# Minimum direct gap and ionisation energy of films with (10-10) faces

The rows hold 10 films with (10-10) faces. Their minimum direct gap and ionisation energy are calculated values, obtained with AM05 in SIESTA. PBEsol was used for the relaxation that preceded these calculations.

| crystal | crystal structure | film | minimum direct gap (eV) | ionisation energy (eV) |
|---|---|---|---|---|
| SiGe(10-10) | wurtzite | 16.9 Å, H-capped | 0.70 | 4.15 |
| Ga3P2N(10-10) | – | 10 Å, N at the surface | 0.87 | 4.91 |
| In6SbAs3P2(10-10) | P31m | 12.9 Å | 0.99 | 4.84 |
| AlSb(10-10) | wurtzite | 15.0 Å | 1.13 | 4.63 |
| Ga3AsP2(10-10) | – | 10 Å, As at the surface | 1.22 | 4.66 |
| GaP(10-10) | – | 10 Å, P at the surface | 1.52 | 5.11 |
| BP(10-10) | wurtzite | 8.3 Å | 1.70 | 4.94 |
| AlAs(10-10) | wurtzite | 10.4 Å | 1.70 | 5.21 |
| AlP(10-10) | wurtzite | 6.7 Å | 2.08 | 5.55 |
| BeO(10-10) | wurtzite | 4.7 Å | 5.97 | 7.41 |

Sort the rows by minimum direct gap, and the ionisation energy mostly rises along with it. Compare AlSb(10-10) with Ga3P2N(10-10). The minimum direct gap is 1.13 eV for AlSb(10-10) and 0.87 eV for Ga3P2N(10-10). The ionisation energy is 4.63 eV and 4.91 eV. So AlSb(10-10) has the larger minimum direct gap and yet the lower ionisation energy. The ionisation energy ranges from 4.15 eV for SiGe(10-10) to 7.41 eV for BeO(10-10).